### A table of iron vacancies with their outward shift of the neighbours, defect formation energy and maximum shift of a host atom

Using MACE with MACE-MPA-0, the outward shift of the neighbours, defect formation energy and maximum shift of a host atom were calculated for each of 16 iron vacancies, and the table records the results.

```
crystal   crystal structure                                      defect  mean outward shift of neighbours (Å)  defect formation energy (eV)  max. shift of a host atom (Å)
FeCo                 P2_1/m                Fe vacancy, cell of 31 atoms                                -0.073                           1.8                           0.10
AlFe3H                Pm-3m                Fe vacancy, cell of 39 atoms                                -0.067                           1.1                           0.07
FeP                    Pnma                Fe vacancy, cell of 31 atoms                                -0.045                           1.7                           0.08
GaFe3Ge2             P6/mmm                Fe vacancy, cell of 35 atoms                                -0.041                           1.1                           0.07
Fe2As                P4/nmm  Fe vacancy (9-fold site), cell of 23 atoms                                -0.030                          -0.2                           0.12
Fe3Pt            Cu3Au type  Fe vacancy (site 1 of 2), cell of 31 atoms                                -0.026                           1.4                           0.07
Fe2Ni3                 R-3m                Fe vacancy, cell of 34 atoms                                -0.024                           1.5                           0.03
FeCo2Si             Heusler                Fe vacancy, cell of 31 atoms                                -0.019                           0.7                           0.04
Fe                      bcc                Fe vacancy, cell of 31 atoms                                -0.019                           2.2                           0.02
BaAl9Fe2             P6/mmm                Fe vacancy, cell of 23 atoms                                -0.005                           1.6                           0.14
AlFeCo2             Heusler                Fe vacancy, cell of 31 atoms                                 0.004                           2.0                           0.02
FeNi3B4                  Pm                Fe vacancy, cell of 31 atoms                                 0.005                           1.5                           0.11
FeTe              NiAs type                Fe vacancy, cell of 31 atoms                                 0.016                          -0.4                           0.05
FeSe2                  Pnnm                Fe vacancy, cell of 23 atoms                                 0.038                           0.2                           0.07
Cr2FeS4              spinel                Fe vacancy, cell of 27 atoms                                 0.050                           0.1                           0.07
YHfFe4                F-43m                Fe vacancy, cell of 23 atoms                                 0.058                           2.0                           0.14
```

At one end of the range stood the Fe vacancy in Fe, with a defect formation energy of 2.2 eV, the highest defect formation energy in the table. At the other end stood the Fe vacancy in FeTe, with -0.4 eV. Sorting the crystals by outward shift of the neighbours left their defect formation energy values in no recognisable order.

The defects were neutral, and their energies were for atoms exchanged with the pure elements.